## Overview of the densities of states near the Fermi level of crystals of space group P4/nmm

Using FLEUR with WC, I obtained the densities of states near the Fermi level of 7 crystals of space group P4/nmm, listed in the table below. The structures used here are those obtained from an earlier relaxation with PBEsol. Note on the mean atomic mass: it follows from the formula and does not depend on the calculations.

| crystal | DOS within 0.2 eV of the Fermi level (states/eV per atom) | mean atomic mass (u) |
|---|---|---|
| HfCd | 0.6 | 145 |
| SmSbTe | 2.7 | 133 |
| MgCuBi | 0.2 | 99 |
| CoAg2Sn | 0.5 | 98 |
| YTiSn | 1.1 | 85 |
| MoSiGe | 0.1 | 66 |
| CoCu | 0.9 | 61 |

I could not identify a clear trend linking the densities of states near the Fermi level to the mean atomic masses in this set. Of the crystals in the table, SmSbTe has the highest density of states near the Fermi level (2.7 states/eV per atom) and MoSiGe the lowest (0.1 states/eV per atom).